Computed values of density and maximum zone-centre phonon frequency without LO shift for crystals of space group P3m1

For this report I calculated the density and maximum zone-centre phonon frequency without LO shift of 11 crystals of space group P3m1 with r2SCAN, using VASP 6.6.1, and the results are collected in the table.

| crystal | density (g/cm³) | max. phonon at Γ, no LO shift (cm⁻¹) |
|---|---|---|
| CdHgTeSe | 6.7 | 172.31 |
| MgCd3TeSe3 | 5.0 | 304.80 |
| Ge3C | 5.5 | 621.05 |
| InAgSe2 | 5.6 | 224.08 |
| Hg4Te3Se | 7.7 | 158.65 |
| MgCdTe2 | 4.7 | 247.13 |
| GaB2SbAs2 | 5.5 | 634.98 |
| MgHg2Te2Se | 6.4 | 291.09 |
| Cd3HgSe2S2 | 5.8 | 284.64 |
| Si3Ge | 3.1 | 497.72 |
| HgPbTeS | 6.7 | 185.83 |

The maximum zone-centre phonon frequency without LO shift and the density mostly move in opposite directions: when the maximum zone-centre phonon frequency without LO shift is higher, the density is usually lower. For Ge3C and MgCdTe2, the relation is reversed. The maximum zone-centre phonon frequency without LO shift of Ge3C is higher (621.05 cm⁻¹ against 247.13 cm⁻¹), but its density is higher (5.5 g/cm³ against 4.7 g/cm³). I found the highest density for Hg4Te3Se, at 7.7 g/cm³, while the lowest belongs to Si3Ge, at 3.1 g/cm³.